Longitudinal speed of sound, bulk modulus, Debye temperature and Young's modulus of crystals of space group Pm-3m

For 9 crystals of space group Pm-3m, the table gives the longitudinal speed of sound, bulk modulus, Debye temperature and Young's modulus as obtained from PBE calculations carried out with GPAW.

| crystal | longitudinal speed of sound (km/s) | bulk modulus (GPa) | elastic Debye temperature (K) | Young's modulus (GPa) |
|---|---|---|---|---|
| Ba3PbTe4 | 3.05 | 30 | 163.2 | 41.5 |
| Pb4TeS3 | 3.34 | 47 | 204.1 | 67.8 |
| Na4Cl3F | 4.70 | 26 | 326.0 | 39.7 |
| K3NaH4 | 4.70 | 16 | 344.9 | 28.7 |
| Sc3GaGe | 5.40 | 58 | 356.3 | 90.6 |
| Sc3InC | 6.75 | 99 | 523.8 | 195.7 |
| Mg3ZnO4 | 8.26 | 156 | 756.1 | 254.3 |
| LaB6 | 8.63 | 175 | 800.9 | 316.8 |
| Ti4C3N | 10.21 | 261 | 951.7 | 468.1 |

Of the crystals listed, Ti4C3N has the highest Debye temperature, 951.7 K, and Ba3PbTe4 the lowest, 163.2 K. There is a general tendency in the table for the Debye temperature to be higher when the longitudinal speed of sound is higher.